Here we compare 9 elemental crystals. For each, the table gives the Drude plasma energy and phonon-limited resistivity at 300 K. These were calculated with PBEsol, using ABINIT 10.8.3.

| crystal | structure | Drude plasma energy (eV) | resistivity from phonons at 300 K (μΩ cm) |
|---|---|---|---|
| Cu | fcc | 9.0 | 1.64 |
| Al | hcp | 12.8 | 2.63 |
| Na | bcc | 6.0 | 3.69 |
| W | bcc | 7.8 | 5.06 |
| K | bcc | 4.2 | 5.96 |
| Rb | fcc | 3.8 | 11.30 |
| Re | hcp | 7.7 | 12.01 |
| Rb | bcc | 3.8 | 13.77 |
| Ti | hcp | 3.9 | 47.27 |

The phonon-limited resistivity at 300 K and the Drude plasma energy tend to move in opposite directions. A higher phonon-limited resistivity at 300 K mostly comes with a lower Drude plasma energy. Compare Re with K. The phonon-limited resistivity at 300 K of Re is higher, 12.01 μΩ cm against 5.96 μΩ cm. But the Drude plasma energy of Re is higher, 7.7 eV against 4.2 eV.